Below are the distance to the site's neighbours, maximum gap near the Fermi level and substitution energy of 7 point defects in crystals that contain silicon. None of these numbers comes from experiment. They were all calculated in VASP at the PBE level.

```
crystal	crystal structure	defect	mean distance to neighbours (Å)	max. gap near the Fermi level (eV)	substitution energy (eV)
CdSiAs2	I-42d	Cu-doped, cell of 32 atoms	2.465	0.4	0.84
Si9Ge	R3m	As-doped, cell of 30 atoms	2.454	0.5	0.56
Si7Sn	P-4m2	Al-doped, cell of 32 atoms	2.450	0.3	0.62
MgSiN2	Pna2_1	Zn-doped, cell of 32 atoms	2.088	3.8	1.58
Si3GeC4	P3m1	N-doped, cell of 32 atoms	1.949	1.2	0.20
SiC	P6_3mc	N-doped, cell of 32 atoms	1.930	1.7	0.17
SiO2	P4_12_12	Ga-doped, cell of 24 atoms	1.833	5.1	5.63
```

The distance to the site's neighbours and the maximum gap near the Fermi level tend to move in opposite directions in this table. A crystal with a larger distance to the site's neighbours will most often have a smaller maximum gap near the Fermi level. A few may break the pattern. Not every pair follows the trend. For Cu-doped CdSiAs2 the distance to the site's neighbours is 2.465 Å and the maximum gap near the Fermi level is 0.4 eV. For Al-doped Si7Sn they are 2.450 Å and 0.3 eV. So Cu-doped CdSiAs2 has the larger distance to the site's neighbours, but its maximum gap near the Fermi level is larger. Start with the extremes. Cu-doped CdSiAs2 has the largest distance to the site's neighbours in the table, at 2.465 Å. Ga-doped SiO2 has the smallest, at 1.833 Å.

The defects are neutral. Their energies are for atoms exchanged with the pure elements.